**Table of density and density of states near the Fermi level for crystals of space group R-3m**

For 12 crystals of space group R-3m I calculated the density and density of states near the Fermi level with PBEsol in GPAW. The results are in the table that follows. Unlike the calculated columns, the mean atomic mass needs nothing beyond the formula.

```
crystal	density (g/cm³)	mean atomic mass (u)	DOS within 0.2 eV of the Fermi level (states/eV per atom)
CdSn2As2	7.0	99.93	0.27
TaCu	13.4	122.25	0.76
AlGaPt	9.4	97.26	0.38
TaMoSi2	8.7	83.27	0.90
CoNiTe2	8.9	93.21	0.87
CoMoSi4	5.3	44.54	0.42
Sn	7.1	118.71	0.51
CaCd	4.3	76.24	0.85
Hg2TeSe	10.1	151.94	0.54
CuAuTe2	10.0	128.93	0.48
TaNbP2	8.8	83.95	0.72
NbAlN2	6.5	36.98	0.23
```

Knowing the density of states near the Fermi level of a crystal in this set tells me little about its density. I find the highest density of states near the Fermi level for TaMoSi2, 0.90 states/eV per atom, and the lowest density of states near the Fermi level for NbAlN2, 0.23 states/eV per atom. The 3 crystals that contain tantalum have a mean density of states near the Fermi level of 0.79 states/eV per atom. For the others the mean is 0.51 states/eV per atom.